Here are calculated values for 12 crystals of space group Cm, covering volume per atom, density, Young's modulus and bulk modulus, obtained with PET-OMat-S using UPET.

```
crystal        volume per atom (Å³)  density (g/cm³)  Young's modulus (GPa)  bulk modulus (GPa)
ZrHfMo2N4                     10.90            9.862                 381.37              280.39
B4PN3                          7.30            3.305                 549.35              273.77
Hf5PCN3                       13.12           12.367                 310.94              216.45
TaNb2Co3                      14.42           10.434                  94.65              186.19
Na3LiGe8N12                   12.33            4.628                 195.94              128.86
TaNbSbAs2P                    19.22            8.298                 181.19              111.85
Mg3MnZnCdO6                   13.29            4.182                  98.44              108.78
SiGe3C                        17.77            4.822                 149.27               90.42
Al5As2P3                      21.88            2.866                 109.19               75.85
AlInB6Sb4P4                   17.56            4.832                  96.53               71.83
BeCdSeS                       21.32            4.527                  72.79               60.74
In8CdHgSb8Se2                 35.48            5.531                  43.20               38.56
```

The bulk modulus spans from 38.56 GPa for In8CdHgSb8Se2 up to 280.39 GPa for ZrHfMo2N4. Crystals with a higher bulk modulus tend to have a smaller volume per atom, though the trend is not strict. This does not hold for TaNbSbAs2P and AlInB6Sb4P4: the bulk modulus of TaNbSbAs2P is higher (111.85 GPa compared with 71.83 GPa), but its volume per atom is larger, 19.22 Å³ against 17.56 Å³. Averaged over the 4 entries that contain nitrogen, the bulk modulus is 224.87 GPa, while the remaining crystals average 93.03 GPa.